Table of lattice parameter a and bulk modulus for crystals of space group P3m1

The table below lists 17 crystals of space group P3m1 with their lattice parameter a and bulk modulus, all calculated with rVV10 in the unnamed code.

```
crystal       a (Å)  bulk modulus (GPa)
W4TeS7       3.2574               57.62
ScGeSb3S7    3.9051               40.93
Sn3I5Br      4.5088               17.31
VW3Se2S6     3.2471               55.98
CrMo3Se4S4   3.2590               53.08
Ga3InSe4     3.9099               30.14
CaAlSiH      4.1345               53.96
PbI2         4.6075               17.34
WSnSe2S2     3.6135               41.88
W3MoSe2S6    3.2468               57.21
W4Te3Se3S2   3.4013               48.28
ScGeSnSbTe5  4.3389               39.90
Ge3I5Br      4.2558               20.10
TaW3Se2S6    3.2841               56.89
ScSn2SbSe5   4.1266               43.32
Sc5InSbN5    3.5558              108.50
GeSnSe2S2    3.7219               36.48
```

For the lattice parameter a, the two extremes are PbI2, at 4.6075 Å, and W3MoSe2S6, at 3.2468 Å. There is a general tendency for the bulk modulus to be lower in crystals whose lattice parameter a is larger. Not every pair follows this. Although CaAlSiH has a larger lattice parameter a than WSnSe2S2 (4.1345 Å against 3.6135 Å), its bulk modulus is higher (53.96 GPa against 41.88 GPa). Likewise, Sc5InSbN5 and VW3Se2S6 do not follow the tendency. With 3.5558 Å, the lattice parameter a of Sc5InSbN5 is larger than the 3.2471 Å of VW3Se2S6, but its bulk modulus of 108.50 GPa is higher than the 55.98 GPa found for VW3Se2S6. Averaged over the 3 crystals that contain iodine, the lattice parameter a is 4.4574 Å, compared with 3.6430 Å for the remaining crystals.